## Computed values: minimum direct gap and electron affinity of films that contain arsenic

The table covers 8 films that contain arsenic. Its columns give the minimum direct gap and electron affinity. Every value comes from a calculation with PBE in SIESTA 5.4.2. The crystal structures were relaxed beforehand with r2SCAN.

<table>
<tr><th>crystal</th><th>crystal structure</th><th>film</th><th>minimum direct gap (eV)</th><th>electron affinity (eV)</th></tr>
<tr><td>GaInBiAs(11-20)</td><td>R3m</td><td>6.6 Å</td><td>0.375</td><td>4.13</td></tr>
<tr><td>Al4GaSb4As(010)</td><td>Cm</td><td>6.5 Å</td><td>0.423</td><td>4.64</td></tr>
<tr><td>IrAs2(010)</td><td>P2_1/c</td><td>6.1 Å</td><td>0.651</td><td>4.49</td></tr>
<tr><td>AlGaIn4As6(010)</td><td>Cm</td><td>12.6 Å</td><td>0.825</td><td>3.93</td></tr>
<tr><td>AlIn2SbAs2(010)</td><td>Imm2</td><td>4.3 Å</td><td>1.111</td><td>3.48</td></tr>
<tr><td>AlAs(110)</td><td>zinc blende</td><td>10.0 Å</td><td>1.299</td><td>4.36</td></tr>
<tr><td>In3AsP2(100)</td><td>Imm2</td><td>8.4 Å</td><td>1.303</td><td>3.69</td></tr>
<tr><td>Al2AsP(110)</td><td>Pmn2_1</td><td>3.4 Å</td><td>2.675</td><td>2.90</td></tr>
</table>

Crystals with a larger electron affinity mostly have a smaller minimum direct gap. IrAs2(010) is an exception. Its electron affinity is larger than that of GaInBiAs(11-20), 4.49 eV against 4.13 eV. Yet its minimum direct gap is larger, 0.651 eV against 0.375 eV.